The table lists the band gap and mean nearest-neighbour distance of 20 sheets that contain hafnium, calculated with optB88-vdW in CP2K.

| crystal | form | band gap (eV) | mean nearest-neighbour distance (Å) |
|---|---|---|---|
| HfSnO3 | single layer | 3.70 | 2.099 |
| Hf2GeSnO6 | single layer | 3.53 | 2.065 |
| HfGeO3 | single layer | 3.27 | 2.043 |
| HfNCl | single layer | 2.35 | 2.273 |
| ZrHfSnS6 | single layer | 1.05 | 2.530 |
| Hf2SnS6 | 2 layers | 0.95 | 2.536 |
| ZrHfSnSeS5 | single layer | 0.76 | 2.553 |
| ZrHfSnSe2S4 | single layer | 0.71 | 2.564 |
| HfSeS | 2 layers | 0.70 | 2.588 |
| HfSe2 | 2 layers | 0.67 | 2.681 |
| ZrHfSnSe5S | single layer | 0.55 | 2.631 |
| HfTiS4 | single layer | 0.50 | 2.468 |
| Hf3Te2Se3S | single layer | 0.16 | 2.682 |
| HfSiTe | single layer | 0.00 | 2.783 |
| HfSnSe2S2 | single layer | 0.00 | 2.580 |
| HfSnTe4 | single layer | 0.00 | 2.924 |
| HfTiTe4 | single layer | 0.00 | 2.835 |
| HfTiSe4 | single layer | 0.00 | 2.611 |
| HfSnSe4 | single layer | 0.00 | 2.711 |
| ZrHfSn2Se8 | single layer | 0.00 | 2.716 |

Grouping the crystals by whether they contain oxygen gives a mean band gap of 3.50 eV for the 3 that do and 0.49 eV for the others. In most cases, the larger the mean nearest-neighbour distance, the smaller the band gap. The trend does not hold for ZrHfSnSe2S4 and HfTiS4, among others: ZrHfSnSe2S4 has the larger mean nearest-neighbour distance of the two (2.564 Å against 2.468 Å) but a larger band gap (0.71 eV against 0.50 eV).